For 8 point defects in crystals that contain indium, the table reports the outward shift of the neighbours, maximum shift of a host atom and maximum gap near the Fermi level, computed at the PBEsol level in VASP.

```
crystal,crystal structure,defect,mean outward shift of neighbours (Å),max. shift of a host atom (Å),max. gap near the Fermi level (eV)
ScAl2In3N6,Cm,"Al-on-In antisite (site 3 of 3), cell of 36 atoms",-0.208,0.22,1.3
AlIn3O6,R3,"Al-on-In antisite (site 1 of 3), cell of 40 atoms",-0.170,0.23,1.7
GaIn5P6,P-4m2,"Ga-on-In antisite (site 1 of 3), cell of 24 atoms",-0.139,0.15,0.6
ScGaIn2N4,P3m1,"Ga-on-Sc antisite, cell of 32 atoms",-0.090,0.09,0.5
In3AsP2,I-4m2,"As-on-In antisite (next to 4 P), cell of 30 atoms",-0.032,0.03,0.4
ScAlIn2N4,R-3m,"In-on-Sc antisite, cell of 32 atoms",0.047,0.05,1.3
Sc3GaInN5,Cm,"N vacancy (next to 1 Ga and 5 Sc), cell of 29 atoms",0.061,0.14,0.3
InAgSe2,I-42d,"Ag-on-Se antisite, cell of 32 atoms",0.101,0.54,0.3
```

As a tendency, the outward shift of the neighbours is smaller for crystals whose maximum gap near the Fermi level is larger. The tendency does not hold for the In-on-Sc antisite in ScAlIn2N4 and the Ga-on-Sc antisite in ScGaIn2N4. Although the maximum gap near the Fermi level of the In-on-Sc antisite in ScAlIn2N4 is larger (1.3 eV compared with 0.5 eV), its outward shift of the neighbours, 0.047 Å, is larger than that of the Ga-on-Sc antisite in ScGaIn2N4, -0.090 Å. For the 3 crystals that contain aluminium, the maximum gap near the Fermi level averages 1.4 eV. The other crystals average 0.4 eV.